Collected below are 7 point defects in crystals that contain silicon and their defect formation energy and maximum shift of a host atom, each value the result of an optB88-vdW calculation in CP2K 2026.2.

| crystal | crystal structure | defect | defect formation energy (eV) | max. shift of a host atom (Å) |
|---|---|---|---|---|
| Hf2SiSnO8 | I-4m2 | Hf vacancy (8-fold site), cell of 23 atoms | 18.358 | 0.360 |
| SiGe11 | Cm | Ge vacancy (site 3 of 11), cell of 23 atoms | 2.450 | 0.472 |
| Si11C | Pm | Si vacancy (site 8 of 11), cell of 23 atoms | 2.371 | 0.701 |
| Ni2Si | Pnma | Ni-on-Si antisite, cell of 24 atoms | 2.041 | 0.189 |
| Si3Ge3N8 | P3 | Li interstitial, cell of 29 atoms | 0.461 | 0.196 |
| SiGe4 | C2/m | Si-on-Ge antisite (site 3 of 4), cell of 30 atoms | 0.113 | 0.053 |
| Si3Ge4Sn | Pmm2 | Si-on-Sn antisite, cell of 32 atoms | −0.158 | 0.177 |

Looking at defect formation energy alone, the Hf vacancy in Hf2SiSnO8 leads with 18.358 eV, and the Si-on-Sn antisite in Si3Ge4Sn trails with −0.158 eV. Where the maximum shift of a host atom is larger, the defect formation energy is mostly higher too. The Si vacancy in Si11C and the Hf vacancy in Hf2SiSnO8 go against this tendency. The Si vacancy in Si11C has the larger maximum shift of a host atom (0.701 Å against 0.360 Å), yet its defect formation energy is lower than that of the Hf vacancy in Hf2SiSnO8: 2.371 eV compared with 18.358 eV. Energies of the defects, all neutral, are given for atoms exchanged with the pure elements.